The calculations covered 12 crystals that contain bismuth. They were done in UPET 0.3.1 with PET-OMAD-S. The table records the elastic constant C44, elastic constant C33 and bulk modulus for each.

```
crystal              C44 (GPa)  C33 (GPa)  bulk modulus (GPa)
VBi2PO8 (I-4)             40.8        179               136.6
Ga3BiAs2 (I-4m2)          37.4         81                54.6
Bi2TeO2 (I4/mmm)          27.2        104                78.3
SrAl2Bi2 (P6_3/mmc)       26.4         59                38.1
LuBi2IO4 (P4/mmm)         24.4         52                63.3
LiBiSe2 (R-3m)            21.6         54                38.3
BaAgBi (P6_3/mmc)         20.2         39                35.7
GaIn5Bi6 (P-4m2)          19.7         45                41.4
LiBiTe2 (R-3m)            19.2         39                30.7
InCuAu2Bi (P3m1)          11.0        105                88.8
K5Ca2Bi3 (I4/mmm)         10.7         26                16.0
Pb2Bi (P6_3/mmc)           0.9         86                44.8
```

We saw a tendency in the table. Where the elastic constant C33 was higher, the bulk modulus was mostly higher too. Compare SrAl2Bi2 with LuBi2IO4. The elastic constant C33 of SrAl2Bi2 was 59 GPa, that of LuBi2IO4 was 52 GPa. The bulk modulus came to 38.1 GPa and 63.3 GPa. So the bulk modulus of SrAl2Bi2 was lower, against the tendency.